Films with (0001) faces: electron affinity and minimum direct gap

For each of 14 films with (0001) faces, the electron affinity and minimum direct gap were calculated with HSE06@PBE in GPAW 26.7.0 and entered in the table below. The structures used here come from an earlier relaxation carried out with PBE.

```
crystal           crystal structure                     film  electron affinity (eV)  minimum direct gap (eV)
Rh4Ir2S9(0001)                    –   8 Å, Ir at the surface                    5.20                      0.8
K3P(0001)                  P6_3/mmc                   20.3 Å                    1.76                      0.9
SrCd2P2(0001)                     –  15 Å, Cd at the surface                    3.24                      1.4
Si15As2N18(0001)                  –   7 Å, As at the surface                    3.96                      2.0
Ge15As2N18(0001)                  –   8 Å, As at the surface                    4.34                      2.0
In2Rh4S9(0001)                    –   8 Å, In at the surface                    4.05                      2.1
Si(0001)                   P6_3/mmc          9.5 Å, H-capped                    3.46                      2.1
Si15Sb2N18(0001)                  –   7 Å, Sb at the surface                    3.46                      2.4
Si3N4(0001)                       –    7 Å, N at the surface                    3.41                      3.3
SnO2(0001)                   P3_221                   10.6 Å                    5.58                      3.3
Y2O3(0001)                     R-3c                    5.1 Å                    1.09                      3.8
AlN(0001)                  P6_3/mmc                   14.6 Å                    1.68                      4.4
GeO2(0001)                   P3_121                   13.4 Å                    4.71                      5.2
SiO2(0001)                   P3_121                   11.0 Å                    4.22                      5.6
```

No crystal in the table exceeds SnO2(0001) in electron affinity (5.58 eV), and none falls below Y2O3(0001) (1.09 eV). As far as this table goes, the electron affinity does not follow the minimum direct gap in any clear way.